Computed surface energy and mean nearest-neighbour distance for a set of films that contain lanthanum

Calculated values of surface energy and mean nearest-neighbour distance are given for 19 films that contain lanthanum. All calculations were carried out in MACE 0.3.16 at the MACE-MPA-0 level.

```
crystal           crystal structure    film  surface energy (J/m²)  mean nearest-neighbour distance (Å)
La2Si3N4O3(100)             P-42_1m  11.7 Å                   2.03                               1.7821
LaIrSi3(100)                   I4mm   8.5 Å                   1.21                               2.5359
La2AlPtSi2(100)                Imm2   6.4 Å                   1.18                               2.6924
LaMn2Ge2(101)                I4/mmm   7.6 Å                   1.17                               2.5329
Ba2LaSbO6(010)                 C2/m   6.1 Å                   1.15                               2.1671
LaC2(100)                    I4/mmm   7.8 Å                   1.12                               1.7424
La2AlGa3Ni2(100)               Cmmm   6.4 Å                   1.11                               2.5908
Ba2LaNbO6(010)                 C2/m   9.1 Å                   1.11                               2.1829
LaAl3Au(100)                   I4mm   6.6 Å                   1.11                               2.7009
LaCuAg(11-20)                 P-6m2   6.9 Å                   0.87                               2.8205
La3YO6(010)                      Cm   3.9 Å                   0.85                               2.2329
LaNiIrAs2(100)               P4/nmm   4.4 Å                   0.84                               2.4561
LaGaO3(11-20)                  R-3c   5.6 Å                   0.84                               2.0136
KLaC2O6(010)                   C2/m   7.6 Å                   0.73                               1.5504
LaCeO3(11-20)                  P3m1   3.9 Å                   0.69                               2.2268
LaCuSO(100)                  P4/nmm   4.0 Å                   0.59                               2.2745
LaZn2InAs(100)               P4/nmm   7.1 Å                   0.53                               2.7591
NaLaO2(001)                I4_1/amd  11.4 Å                   0.51                               2.3981
LaLuN2(110)                  P4/mmm   5.0 Å                   0.43                               2.2396
```

From these values, no systematic dependence of the surface energy on the mean nearest-neighbour distance can be identified. Among the listed crystals, the surface energy of La2Si3N4O3(100) is highest and that of LaLuN2(110) is lowest, with 2.03 J/m² and 0.43 J/m² respectively.